The table collects calculated elastic constant C12, elastic constant C44, volume per atom and elastic constant C11 for 13 crystals of three elements. The method was EAM, and the program LAMMPS 22 Jul 2025.

\begin{tabular}{lrrrrr}
\hline
crystal & structure & C12 (GPa) & C44 (GPa) & volume per atom (Å³) & C11 (GPa) \\
\hline
Ta5W4Mo & P4/mmm & 183.70 & 115.26 & 16.760 & 343.72 \\
FePd6Pt & P4/mmm & 178.11 & 86.28 & 14.312 & 251.39 \\
Fe4Co5Ni & P4/mmm & 167.68 & 125.82 & 11.321 & 203.24 \\
CoNi2Pd & F-43m & 144.46 & 87.59 & 12.247 & 128.40 \\
NiCu6Pt & P-6m2 & 124.32 & 42.47 & 11.659 & 241.38 \\
Zr4CoAg & I422 & 124.11 & 38.32 & 19.947 & 124.71 \\
Co4Cu3Ag & I4/mmm & 120.99 & 72.18 & 12.253 & 161.89 \\
Co2Ni2Cu & R-3m & 117.91 & 60.54 & 11.162 & 289.46 \\
Zr2CuPt & P4/mmm & 112.61 & 68.56 & 18.001 & 148.90 \\
AlCoAg & P3m1 & 102.78 & 41.14 & 14.932 & 207.43 \\
AlCu7Ag8 & P3m1 & 100.74 & 28.01 & 15.139 & 161.04 \\
Al3CuAg & P3m1 & 94.14 & 5.38 & 17.168 & 55.10 \\
AlCo3Cu4 & P3m1 & 89.22 & 30.80 & 11.960 & 164.81 \\
\hline
\end{tabular}

As a rule, though not always, the crystals whose elastic constant C12 is higher are also those whose elastic constant C44 is higher. Compare Zr4CoAg with Zr2CuPt. The elastic constant C12 of Zr4CoAg is 124.11 GPa, that of Zr2CuPt 112.61 GPa, and yet the elastic constant C44 of Zr4CoAg (38.32 GPa) is lower than that of Zr2CuPt (68.56 GPa).